Electron affinity, minimum direct gap and ionisation energy in a set of sheets that contain chlorine

Here are 10 sheets that contain chlorine. The columns show electron affinity, minimum direct gap and ionisation energy. These are calculated values. The method is PBE+D3(BJ), and the program is CP2K 2026.2.

<table>
<tr><th>crystal</th><th>form</th><th>electron affinity (eV)</th><th>minimum direct gap (eV)</th><th>ionisation energy (eV)</th></tr>
<tr><td>CaMgCl4</td><td>single layer</td><td>3.05</td><td>5.52</td><td>8.493</td></tr>
<tr><td>CaZnCl4</td><td>single layer</td><td>3.91</td><td>4.33</td><td>8.111</td></tr>
<tr><td>CaCdCl4</td><td>single layer</td><td>4.12</td><td>4.20</td><td>8.257</td></tr>
<tr><td>MgCdCl4</td><td>single layer</td><td>3.99</td><td>4.18</td><td>8.163</td></tr>
<tr><td>CdCl2</td><td>2 layers</td><td>4.34</td><td>3.73</td><td>8.074</td></tr>
<tr><td>LiInCl4</td><td>single layer</td><td>4.67</td><td>3.44</td><td>8.098</td></tr>
<tr><td>LiGaCl4</td><td>single layer</td><td>4.57</td><td>3.35</td><td>7.854</td></tr>
<tr><td>CaHgCl4</td><td>single layer</td><td>5.30</td><td>2.65</td><td>7.906</td></tr>
<tr><td>CdGeCl6</td><td>single layer</td><td>5.34</td><td>2.46</td><td>7.780</td></tr>
<tr><td>Ga2Te2ICl</td><td>2 layers</td><td>4.07</td><td>1.63</td><td>5.671</td></tr>
</table>

There is an inverse trend here. Where the minimum direct gap is larger, the electron affinity is mostly smaller. An exception is LiInCl4 compared with Ga2Te2ICl. Its minimum direct gap is larger: 3.44 eV versus 1.63 eV. Its electron affinity is larger: 4.67 eV versus 4.07 eV. Among these crystals, CdGeCl6 has the largest electron affinity. CaMgCl4 has the smallest one.